Crystals of space group P3m1 compared by mean nearest-neighbour distances

Collected here are 13 crystals of space group P3m1 together with their mean nearest-neighbour distances, as calculated in VASP 6.6.1 with PBEsol. The mean atomic mass needs no calculation of the crystal, since it follows from the formula alone.

```
crystal        mean atomic mass (u)  mean nearest-neighbour distance (Å)
Mg3Cd5                         79.4                               3.0329
AlIn3Bi4                      150.9                               2.8480
InNi2Au2Pd2Ge                 114.0                               2.5825
Mg2Cd4SeS5                     61.5                               2.4977
Co9Pd5                         75.9                               2.4903
AlGa3In2As6                    76.3                               2.4843
Zr4Hf2B5C                      65.7                               2.3844
ZrTiNbN3                       45.7                               2.1712
Si3Ge2SnC2                     46.5                               2.1650
Ti2NbW3N6                      68.7                               2.1545
Ti2Mo2CN3                      42.7                               2.1421
LuAl3N4                        39.0                               1.9244
Ga3InB2N6                      35.8                               1.7758
```

The mean nearest-neighbour distance and the mean atomic mass largely go together: a larger mean nearest-neighbour distance usually comes with a higher mean atomic mass. Mg2Cd4SeS5 and AlGa3In2As6 provide a counterexample. The mean nearest-neighbour distance of Mg2Cd4SeS5 is larger (2.4977 Å against 2.4843 Å), but the mean atomic mass of Mg2Cd4SeS5 is lower (61.5 u against 76.3 u). The mean nearest-neighbour distance ranges from 1.7758 Å for Ga3InB2N6 up to 3.0329 Å for Mg3Cd5.